Computed gap between filled and empty levels and maximum atomic spin moment of point defects in crystals that contain oxygen

This table gives calculated values of the gap between filled and empty levels and maximum atomic spin moment for 12 point defects in crystals that contain oxygen. All values come from r2SCAN+rVV10 calculations run in the unnamed plane-wave code.

```
crystal,crystal structure,defect,gap between filled and empty levels (eV),max. spin moment of an atom (μB)
Mn2O3,Ia-3,"O vacancy, cell of 39 atoms",0.02,3.738
TiNiO3,R-3,12.5% Fe,0.37,3.480
HgO,P3_221,16.7% Co,0.10,2.550
LiO,P6_3/mmc,"close pair of Co dopants, cell of 72 atoms",0.47,1.760
NiO,rock salt,"H-doped, cell of 32 atoms",0.00,1.694
MoO3,Pnma,25% Fe,0.00,1.379
V2O5,Pmmn,"P-doped, cell of 28 atoms",0.00,1.219
ZrHfGe2O8,I-4,"Ge vacancy (site 1 of 2), cell of 23 atoms",1.17,0.761
HfO2,P4_2/nmc,"Re-doped, cell of 48 atoms",0.57,0.585
CdSiSnO5,C2/c,"Si vacancy, cell of 47 atoms",0.22,0.393
CaWO4,I4_1/a,"Sc-doped, cell of 48 atoms",0.00,0.192
ZrO2,P4_2/nmc,"Li interstitial, cell of 25 atoms",0.00,0.082
```

For these crystals, knowing the gap between filled and empty levels tells you little about the maximum atomic spin moment. The largest maximum atomic spin moment in the table belongs to the O vacancy in Mn2O3 and the smallest maximum atomic spin moment to the Li interstitial in ZrO2.